**Band gaps of crystals of space group Cm**

This table gives calculated values of the band gaps for 10 crystals of space group Cm, obtained with PBE in CP2K. All calculations used structures previously relaxed with PBEsol. The mean atomic mass is not a calculated result. It follows directly from the chemical formula.

| crystal | band gap (eV) | mean atomic mass (u) |
|---|---|---|
| Si7Ge5 | 0.6 | 46.6 |
| Bi2Sb2Te5Se | 0.1 | 137.8 |
| Al4GaAs5 | 1.2 | 55.2 |
| ScAl3N4 | 3.7 | 22.7 |
| VW3Si6Ge2 | 0.0 | 76.4 |
| Sc3AlIn2N6 | 1.0 | 39.6 |
| In3Hg5O4 | 0.0 | 117.6 |
| TaW3Si6Ge2 | 0.0 | 87.2 |
| NbW3Si6Ge2 | 0.0 | 79.8 |
| WSiC2 | 0.0 | 59.0 |

Sorted by mean atomic mass, the crystals fall roughly into the reverse order by band gap. A higher mean atomic mass usually comes with a smaller band gap. Bi2Sb2Te5Se and VW3Si6Ge2 run against this tendency. Although the mean atomic mass of Bi2Sb2Te5Se is higher, 137.8 u as against 76.4 u, its band gap (0.1 eV) is larger than that of VW3Si6Ge2 (0.0 eV). The mean band gap is 2.0 eV for the 3 crystals that contain aluminium and 0.1 eV for all others.